### Computed density, band gap and volume per atom for crystals that contain phosphorus

For 9 crystals that contain phosphorus, the table gives the density, band gap and volume per atom as calculated with PBE+SOC in VASP 6.6.1. The mean atomic mass is not a result of the calculations but follows from the formula.

| crystal | structure | density (g/cm³) | mean atomic mass (u) | band gap (eV) | volume per atom (Å³) |
|---|---|---|---|---|---|
| WP | WC type | 12.213 | 107 | 0.00 | 14.6 |
| InP | zinc blende | 4.582 | 73 | 0.42 | 26.4 |
| YP | rock salt | 4.372 | 60 | 0.00 | 22.8 |
| GaP | zinc blende | 4.008 | 50 | 1.55 | 20.9 |
| InBPN | P3m1 | 5.017 | 43 | 0.00 | 14.1 |
| GaBPN | P3m1 | 4.335 | 31 | 0.41 | 12.0 |
| AlP | zinc blende | 2.307 | 29 | 1.61 | 20.9 |
| BP | zinc blende | 2.954 | 21 | 1.23 | 11.7 |
| AlBPN | P3m1 | 2.957 | 21 | 1.29 | 11.6 |

Crystals with a higher density tend to have a smaller band gap. The tendency does not hold for GaP and BP: the density of GaP is higher (4.008 g/cm³ against 2.954 g/cm³), but its band gap, 1.55 eV, is larger than that of BP, 1.23 eV. The density follows no single direction in the series BP 2.954 g/cm³, AlP 2.307 g/cm³, GaP 4.008 g/cm³, InP 4.582 g/cm³, where one element moves down its group.